Here are 9 films with (001) faces with their surface energy and mean nearest-neighbour distance. Every value comes from a PET-OMAD-S calculation run in UPET.

| crystal | crystal structure | film | surface energy (J/m²) | mean nearest-neighbour distance (Å) |
|---|---|---|---|---|
| TiNbN2(001) | I4_1/amd | 8.7 Å | 1.090 | 2.11 |
| TiRuSi(001) | Pnma | 14.5 Å | 2.402 | 2.43 |
| Al(001) | fcc | 6.0 Å | 1.092 | 2.84 |
| Pd(001) | fcc | 21.3 Å | 1.769 | 2.73 |
| WC(001) | Cmcm | 8.9 Å | 3.327 | 2.05 |
| In3Ru(001) | P4_2/mnm | 7.4 Å | 1.405 | 2.64 |
| Ag(001) | fcc | 16.0 Å | 1.159 | 2.85 |
| GeO2(001) | I4_1/amd | 6.8 Å | 1.828 | 1.89 |
| Ca2Sn(001) | Pnma | 19.2 Å | 0.960 | 3.18 |

Of all the crystals here, WC(001) has the highest surface energy (3.327 J/m²) and Ca2Sn(001) the lowest (0.960 J/m²). There is a clear tendency here for a larger mean nearest-neighbour distance to come with a lower surface energy. Not every crystal fits. Pd(001) has a mean nearest-neighbour distance of 2.73 Å and TiNbN2(001) one of 2.11 Å, so the mean nearest-neighbour distance of Pd(001) is larger. Yet the surface energy of Pd(001) is higher: 1.769 J/m² against 1.090 J/m².